Calculations with PBE+D3(BJ), run in the unnamed code, supplied the mean nearest-neighbour distance, density and formation energy of the 12 crystals of three elements collected in the table below. One column stands apart: the mean atomic mass is read off the formula, not obtained from the calculations.

| crystal | mean nearest-neighbour distance (Å) | mean atomic mass (u) | density (g/cm³) | formation energy (eV/atom) |
|---|---|---|---|---|
| ZnPb3O4 (I4mm) | 2.139 | 93.87 | 8.2 | −1.084 |
| Ge4Se3S5 (Pm) | 2.450 | 57.31 | 4.6 | −0.274 |
| Mo2TeS3 (P3m1) | 2.459 | 69.28 | 6.1 | −0.781 |
| BiSbS3 (R3m) | 2.737 | 85.38 | 5.8 | −0.412 |
| Ta3VTe8 (P3m1) | 2.760 | 134.55 | 9.0 | −0.314 |
| ScVCl6 (P-31m) | 2.393 | 38.57 | 2.5 | −1.738 |
| CaSe3N (R-3) | 2.090 | 58.20 | 4.4 | −0.291 |
| NiPS3 (C2/m) | 2.125 | 37.17 | 3.5 | −0.344 |
| WSnS4 (P2/m) | 2.437 | 71.80 | 5.8 | −0.534 |
| ScSbSe3 (Pnma) | 2.683 | 80.73 | 5.8 | −0.962 |
| Al2PBr (Cm) | 2.367 | 41.21 | 2.6 | −0.378 |
| NbWO4 (P-6m2) | 2.058 | 56.79 | 7.9 | −2.042 |

As a rule, crystals with a higher mean atomic mass here also have a higher density, though the pattern is not without exceptions. The comparison between BiSbS3 and NbWO4 breaks the pattern. The mean atomic mass is 85.38 u for BiSbS3 and 56.79 u for NbWO4, but the density of BiSbS3, 5.8 g/cm³, is lower than the 7.9 g/cm³ found for NbWO4.

Why is BiSbS3 less dense than NbWO4 when its atoms are heavier? Because they are packed less tightly, at 24.6 Å³ per atom against 11.9 Å³, and the extra space outweighs the extra mass. The highest density in the table belongs to Ta3VTe8, at 9.0 g/cm³, while ScVCl6 sits at the other end with 2.5 g/cm³.